Computed values for crystals of space group Amm2: band gap and volume per atom

The table lists the band gap and volume per atom of 10 crystals of space group Amm2, calculated with rVV10 in the unnamed plane-wave code.

| crystal | band gap (eV) | volume per atom (Å³) |
|---|---|---|
| Ag2ICl | 0.00 | 25.28 |
| InB2PN2 | 0.54 | 14.42 |
| In2ICl | 1.03 | 34.43 |
| AlBSb2 | 0.00 | 25.13 |
| B2SbN | 0.00 | 17.56 |
| B2AsN | 0.46 | 13.97 |
| InB3P4 | 0.00 | 19.70 |
| AlB2PN2 | 1.01 | 13.33 |
| InB3N4 | 0.00 | 11.76 |
| GaB2PN2 | 1.07 | 13.54 |

The volume per atom does not rise or fall with the band gap in any consistent manner here. In2ICl and AlB2PN2 have nearly the same band gap (1.03 eV and 1.01 eV), but clearly different values of volume per atom: 34.43 Å³ and 13.33 Å³. Along the series AlB2PN2 1.01 eV, GaB2PN2 1.07 eV, InB2PN2 0.54 eV, where one element moves down its group, the band gap does not change in one direction throughout. If we take only the 4 crystals that contain phosphorus, the mean band gap is 0.66 eV. The crystals outside this group give a mean of 0.25 eV.